Mean nearest-neighbour distances for a set of crystals that contain platinum

The mean nearest-neighbour distances were calculated for 13 crystals that contain platinum. The method is r2SCAN. The program is VASP 6.6.1. The mean atomic mass is not a calculated result. It follows from the formula.

```
crystal,structure,mean atomic mass (u),mean nearest-neighbour distance (Å)
LiGaPtCl6,P-31c,53.8,2.42
Al7Co5Pt2,P2/m,62.4,2.47
Mn3PtN,P-4m2,74.8,2.14
Cs2Pd2PtS4,Fmmm,89.1,2.66
NiPtGe,Pmn2_1,108.8,2.37
PtGe2Te2Se,Imm2,112.4,2.57
Pt4Se3S,Pm-3m,131.2,2.60
Pd2Pt4Ge3,Amm2,134.6,2.51
PtSb2,Pa-3,146.2,2.70
CsPt2Te3,R-3m,151.0,2.80
Ga2Pt6Ge,P-6,153.6,2.49
CuPt2W,P4/mmm,159.4,2.69
InHgPt,R3m,170.2,2.77
```

The mean nearest-neighbour distance ranges from 2.14 Å for Mn3PtN to 2.80 Å for CsPt2Te3. Crystals with a larger mean nearest-neighbour distance mostly have a higher mean atomic mass. Compare Cs2Pd2PtS4 and Ga2Pt6Ge. Cs2Pd2PtS4 has a larger mean nearest-neighbour distance, 2.66 Å against 2.49 Å. Yet its mean atomic mass is lower, 89.1 u against 153.6 u. The mean nearest-neighbour distance of Al7Co5Pt2 is 2.47 Å, that of Ga2Pt6Ge is 2.49 Å. These are almost equal. The mean atomic mass, however, is 62.4 u for Al7Co5Pt2 and 153.6 u for Ga2Pt6Ge.